Computed values for crystals that contain manganese: density of states near the Fermi level, degree of spin polarisation near the Fermi level and net spin moment per atom

The table lists the density of states near the Fermi level, degree of spin polarisation near the Fermi level and net spin moment per atom of 13 crystals that contain manganese, calculated with PBE in SIESTA 5.4.2. Keep in mind where the structures come from. They were relaxed earlier with PBEsol. Unlike the other columns, the mean atomic mass needs no calculation. The formula gives it.

| crystal | structure | DOS within 0.2 eV of the Fermi level (states/eV per atom) | degree of spin polarisation (%) | mean atomic mass (u) | net moment per atom (μB) |
|---|---|---|---|---|---|
| MnBO3 | R-3c | 0.244 | 100.0 | 23 | 0.8 |
| MnB | Pnma | 0.492 | 28.5 | 33 | 0.9 |
| MnFeB2 | Pmc2_1 | 0.475 | 60.5 | 33 | 0.8 |
| Mn3CoO4 | R-3m | 0.728 | 11.6 | 36 | 2.0 |
| CaMn2P2 | P-3m1 | 0.622 | 18.0 | 42 | 0.7 |
| MnFeP2 | Pmn2_1 | 0.596 | 55.8 | 43 | 0.2 |
| NbMnSi2 | P2_1 | 0.641 | 4.9 | 51 | 0.3 |
| MnAlGe | P4/nmm | 0.538 | 33.4 | 52 | 0.6 |
| Mn3Co5 | P3m1 | 1.366 | 7.1 | 57 | 0.5 |
| MnFeCo3Ni3 | P4mm | 1.118 | 8.2 | 58 | 1.4 |
| MnFeCoPd | Pmmm | 1.439 | 15.6 | 69 | 1.8 |
| Mn2Ni5Pt | Pmmm | 0.977 | 11.3 | 75 | 1.2 |
| MnNi6Pt | P4/mmm | 1.427 | 41.4 | 75 | 0.9 |

For MnFeCoPd the density of states near the Fermi level is 1.439 states/eV per atom. No crystal in the table goes above that. For MnBO3 it is 0.244 states/eV per atom, and none goes below. There is a trend here. As the density of states near the Fermi level goes up, the mean atomic mass tends to go up too. Expect some exceptions.

Not every pair follows the trend. For Mn3CoO4 the density of states near the Fermi level is 0.728 states/eV per atom and the mean atomic mass is 36 u. For MnAlGe they are 0.538 states/eV per atom and 52 u. So Mn3CoO4 has the higher density of states near the Fermi level, but its mean atomic mass is lower. In this table, 3 crystals contain boron. Their mean density of states near the Fermi level is 0.404 states/eV per atom. The remaining crystals average 0.945 states/eV per atom.